### Table of volume per atom and density for crystals that contain oxygen

Below are volume per atom and density of 12 crystals that contain oxygen. All values were calculated with PBE in the unnamed code.

| crystal | structure | volume per atom (Å³) | density (g/cm³) |
|---|---|---|---|
| Hg2O | antifluorite | 18.7 | 12.34 |
| Rh2O | P6_3/mmc | 11.9 | 10.34 |
| Ta2B2O | P-6m2 | 13.6 | 9.73 |
| Zr2Ta3O2 | P-62m | 23.0 | 7.80 |
| Bi2Te2O3 | R-3m | 22.9 | 7.47 |
| Zn6O | P-3m1 | 14.0 | 6.90 |
| In7O | P-3m1 | 24.6 | 6.90 |
| MgCd3O | Pm-3m | 20.8 | 6.03 |
| La4O | I4/mmm | 33.9 | 5.60 |
| SnO3 | P2_1/m | 13.1 | 5.29 |
| Mg3Zn2O3 | P3m1 | 11.7 | 4.48 |
| Sc2SO | P4/mmm | 14.8 | 3.88 |

Between density and volume per atom the table shows no evident link. For mass in u and volume per atom in Å³, density in g/cm³ is 1.6605 times the mean atomic mass divided by the volume per atom.